This page gives calculated maximum gap near the Fermi level, distance to the site's neighbours and change in volume per atom for 11 point defects in crystals that contain sulfur. The calculations were done in GPAW 26.7.0 at the PBEsol level.

```
crystal	crystal structure	defect	max. gap near the Fermi level (eV)	mean distance to neighbours (Å)	change in volume (%)
Cd2TeS	P3m1	12.5% Al	0.4	2.5511	-0.308
Cd3SeS2	P3m1	16.7% As	0.3	2.5659	-0.177
CoAsS	P2_13	12.5% P	0.7	2.2616	0.167
FeS2	Pa-3	12.5% P	0.2	2.2187	1.141
ZrHfS4	P2_1/m	Sb-doped, cell of 24 atoms	0.7	2.6685	1.227
Ga2TeS2	I4_1md	Sn-doped, cell of 30 atoms	0.7	2.6782	1.530
Ga2Cu2SeS3	C2	25% Pd	0.3	2.3804	1.560
CdS	Imm2	25% As, +0.75% biaxial strain in the (110) plane	0.7	2.5738	1.620
Sc2CdS4	spinel	Ca-doped, cell of 28 atoms	1.2	2.6149	1.827
MgCdSeS	R3m	25% Br	1.4	2.8155	3.847
ZnS	P6_3mc	16.7% Cl	0.8	2.6196	5.033
```

The largest change in volume per atom in the table belongs to ZnS with 16.7% Cl (5.033 %), the smallest change in volume per atom to Cd2TeS with 12.5% Al (-0.308 %). On the whole, the maximum gap near the Fermi level and the change in volume per atom go up together: a larger maximum gap near the Fermi level tends to come with a larger change in volume per atom. CoAsS with 12.5% P and Ga2Cu2SeS3 with 25% Pd go the other way. Although the maximum gap near the Fermi level of CoAsS with 12.5% P (0.7 eV) is larger than that of Ga2Cu2SeS3 with 25% Pd (0.3 eV), the change in volume per atom of CoAsS with 12.5% P (0.167 %) is smaller than that of Ga2Cu2SeS3 with 25% Pd (1.560 %).